### Mean nearest-neighbour distance and lattice parameter c in a set of crystals of space group Pmmm that contain oxygen

The mean nearest-neighbour distance and lattice parameter c shown here for 6 crystals of space group Pmmm that contain oxygen were obtained by calculation, with LDA as the method and SIESTA as the program.

```
crystal    mean nearest-neighbour distance (Å)   c (Å)
HfSiGe2O8                                 1.86  6.3872
Si3GeO8                                   1.78  5.9806
Ti2NbVO8                                  1.95  6.5488
Ru3WO8                                    1.94  6.4507
HfIr2WO8                                  1.97  6.5151
ZrSiGe2O8                                 1.87  6.4173
```

Of all the crystals listed, Ti2NbVO8 has the largest lattice parameter c (6.5488 Å) and Si3GeO8 the smallest (5.9806 Å). As a rule, though not a strict one, the crystals with a larger lattice parameter c are also those with a larger mean nearest-neighbour distance.

One exception is Ti2NbVO8 compared with HfIr2WO8. Although the lattice parameter c of Ti2NbVO8 is larger, at 6.5488 Å against 6.5151 Å, its mean nearest-neighbour distance of 1.95 Å is smaller than the 1.97 Å of HfIr2WO8. The mean lattice parameter c is 6.2617 Å for the 3 crystals that contain germanium and 6.5049 Å for all the others.